Below are density and volume per atom of 17 crystals of space group P-3m1, calculated with r2SCAN+SOC using the unnamed code. Only the mean atomic mass is not calculated. It is fixed by the formula.

```
crystal  density (g/cm³)  mean atomic mass (u)  volume per atom (Å³)
VMo3N4             8.483                 49.35                  9.66
TiMo3N4            8.222                 48.97                  9.89
ZrNbC2             7.135                 52.04                 12.11
Ta3C2             14.726                113.37                 12.78
LaIn2N3            7.865                 68.43                 14.45
Ga3Cu2             7.476                 67.25                 14.94
Ti4W5             12.807                123.41                 16.00
BaSrO2             5.705                 64.24                 18.70
In3Rh2             9.538                110.06                 19.16
In3Cu2             8.146                 94.31                 19.22
In3Ir2            12.445                145.78                 19.45
AuPdSn2           10.591                135.20                 21.20
Sc3Sb2S            5.012                 68.41                 22.66
In3Au2            10.647                147.68                 23.03
AgPtBi2           12.172                180.23                 24.59
InAuSn2            8.688                137.30                 26.24
Y3Mg2Sn            4.492                 72.34                 26.74
```

On the whole, density follows mean atomic mass: where the mean atomic mass is higher, the density tends to be higher. Compare Y3Mg2Sn with TiMo3N4. Y3Mg2Sn has the higher mean atomic mass, 72.34 u against 48.97 u, and still its density of 4.492 g/cm³ is lower than the 8.222 g/cm³ of TiMo3N4. The lower density of Y3Mg2Sn comes entirely from the space its atoms occupy. Its volume per atom is 26.74 Å³, compared with 9.89 Å³ for TiMo3N4, and this more than offsets its heavier atoms. Density ranges from 4.492 g/cm³ for Y3Mg2Sn up to 14.726 g/cm³ for Ta3C2.